## Calculated band gaps of crystals of three elements

The table below lists the band gaps of 10 crystals of three elements, as calculated with PBEsol in Quantum ESPRESSO 7.5. The crystal structures had been relaxed beforehand with another method, LDA. The mean atomic mass is not a result of the calculations. It follows directly from the chemical formula.

```
crystal	structure	band gap (eV)	mean atomic mass (u)
Si2GeN4	P2_1/m	3.82	26
Ga3InO6	R3	2.38	42
LaAlO3	R-3c	3.92	43
ZrSnO3	cubic perovskite	1.68	52
K2ICl	C2/m	4.03	60
Al2InAs3	I-4m2	1.11	66
Cd5SeS4	I4/mmm	0.00	77
RuWN2	Pmm2	0.00	78
Al5InSb6	P31m	0.86	82
Ta3SnS6	P6_3/mcm	0.00	85
```

Crystals with a higher mean atomic mass mostly have a smaller band gap. An exception is K2ICl: its mean atomic mass is higher than that of Ga3InO6 (60 u against 42 u), yet its band gap is larger (4.03 eV against 2.38 eV).